## Results for point defects in crystals that contain oxygen: outward shift of the neighbours, gap between filled and empty levels and defect formation energy

The table lists the outward shift of the neighbours, gap between filled and empty levels and defect formation energy of 9 point defects in crystals that contain oxygen. All values were calculated with PBE in VASP 6.6.1.

| crystal | crystal structure | defect | mean outward shift of neighbours (Å) | gap between filled and empty levels (eV) | defect formation energy (eV) |
|---|---|---|---|---|---|
| In2Ge2O7 | C2/m | O vacancy (site 2 of 3), cell of 32 atoms | -0.4 | 1.908 | 2.8 |
| Co3O4 | Fd-3m | Co vacancy (4-fold site), cell of 27 atoms | 0.1 | 0.000 | 1.6 |
| Zn2SnO4 | spinel | Sn vacancy, cell of 27 atoms | 0.2 | 0.000 | 8.3 |
| HfTiO4 | P2_1 | O vacancy (site 3 of 4), cell of 23 atoms | 0.0 | 0.022 | 5.4 |
| BeO | wurtzite | Be vacancy, +2.4% biaxial strain in the (0001) plane, cell of 35 atoms | 0.2 | 0.000 | 8.3 |
| YScTa2O8 | P2 | O vacancy (next to 1 Ta), cell of 23 atoms | 0.0 | 1.053 | 6.6 |
| MgZnH4O4 | – | O vacancy (2-fold site), sheet, cell of 19 atoms | -1.0 | 2.482 | 3.5 |
| CuScO2 | R-3m | O vacancy, cell of 27 atoms | -0.4 | 1.625 | 5.2 |
| SnO2 | I-42d | Sn vacancy, cell of 23 atoms | -0.5 | 0.989 | 6.5 |

As a tendency, the gap between filled and empty levels is smaller in crystals whose outward shift of the neighbours is larger. This does not hold for every pair. The O vacancy in In2Ge2O7 and the Sn vacancy in SnO2 go against this tendency. The outward shift of the neighbours of the O vacancy in In2Ge2O7 is larger, -0.4 Å against -0.5 Å. Yet its gap between filled and empty levels is larger, 1.908 eV against 0.989 eV.

All defects here carry no charge. The energies refer to exchange of atoms with the pure elements.